## Electron affinity, ionisation energy and band gap for a set of films with (100) faces that contain oxygen

Here we look at 9 films with (100) faces that contain oxygen. For each one, the electron affinity, ionisation energy and band gap were calculated with LDA, using VASP. The crystal structures used here had already been relaxed with PBEsol, which is a different method.

| crystal | crystal structure | film | electron affinity (eV) | ionisation energy (eV) | band gap (eV) |
|---|---|---|---|---|---|
| SnO2(100) | rutile | 4.8 Å | 6.55 | 8.3 | 1.79 |
| TiO2(100) | P4_2/mnm | 11.5 Å | 5.91 | 7.9 | 2.02 |
| NbAlO4(100) | P2_1 | 14.6 Å | 5.34 | 7.8 | 2.46 |
| ZrO2(100) | Pca2_1 | 10.5 Å | 4.19 | 7.6 | 3.45 |
| LaNbSi2O8(100) | I-4m2 | 10.3 Å | 4.79 | 7.3 | 2.47 |
| GaInO3(100) | C2/m | 12.7 Å | 5.28 | 7.1 | 1.78 |
| La2AlGaO6(100) | I4/m | 10.8 Å | 3.27 | 6.5 | 3.24 |
| Li2SnO3(100) | Cmc2_1 | 15.1 Å | 4.35 | 6.5 | 2.16 |
| ThHfAg2P2O2(100) | – | 8 Å, Hf at the surface | 4.05 | 4.3 | 0.20 |

Broadly speaking, where the electron affinity is larger, the ionisation energy is higher as well. Compare GaInO3(100) with ZrO2(100). Although GaInO3(100) has the larger electron affinity of the two (5.28 eV and 4.19 eV), its ionisation energy of 7.1 eV is lower than the 7.6 eV of ZrO2(100). The ionisation energy ranges from 4.3 eV for ThHfAg2P2O2(100) up to 8.3 eV for SnO2(100).